# Calculated minimum direct gap and estimated Vickers hardness across crystals with the wurtzite structure

Listed below are 6 crystals with the wurtzite structure, each with its minimum direct gap and estimated Vickers hardness as calculated with PBE in CP2K 2026.2.

| crystal | minimum direct gap (eV) | estimated Vickers hardness (GPa) |
|---|---|---|
| InP | 0.42 | 5 |
| SiSn | 0.17 | 6 |
| AlAs | 1.68 | 6 |
| AlP | 2.37 | 7 |
| BP | 2.77 | 25 |
| BN | 8.24 | 58 |

At the top of the range in minimum direct gap stands BN with 8.24 eV, while SiSn, with 0.17 eV, sits at the bottom. Broadly, the estimated Vickers hardness and the minimum direct gap move in the same direction: the higher the one, the larger the other, with some exceptions. An exception appears with SiSn and InP. Although SiSn has the higher estimated Vickers hardness (6 GPa against 5 GPa), its minimum direct gap of 0.17 eV is smaller than the 0.42 eV of InP.